**Table of elastic constant C44, band gap and volume per atom for crystals that contain gallium**

For 10 crystals that contain gallium, the elastic constant C44, band gap and volume per atom were calculated with PBE+D3(BJ), using CP2K 2026.2, and are given in the following table.

```
crystal             C44 (GPa)  band gap (eV)  volume per atom (Å³)
SrGa3 (Cu3Au type)         35            0.0                 22.28
Ga4As3P (P-43m)            59            0.6                 22.40
Ga4SbPN2 (I-42m)           59            0.0                 17.38
GaInO3 (P6_3/mmc)          88            1.3                 11.96
Al2GaSb2As (P3m1)          28            0.0                 27.24
Al2GaInP4 (R3m)            38            1.3                 21.58
Al2GaSb3 (P3m1)            27            0.6                 29.27
GaIn2N3 (I-4m2)            89            0.0                 14.42
Al2GaP3 (P3m1)             44            1.6                 20.31
GaIn2Sb3 (P3m1)            20            0.0                 33.39
```

A higher elastic constant C44 goes, as a rule, with a smaller volume per atom. An exception is Ga4As3P compared with Al2GaInP4. Although Ga4As3P has the higher elastic constant C44, 59 GPa against 38 GPa, its volume per atom of 22.40 Å³ is larger than the 21.58 Å³ of Al2GaInP4. Averaged over the 4 crystals that contain antimony, the elastic constant C44 is 34 GPa, compared with 59 GPa for the others. The highest elastic constant C44 in the table belongs to GaIn2N3, with 89 GPa, and the lowest to GaIn2Sb3, with 20 GPa.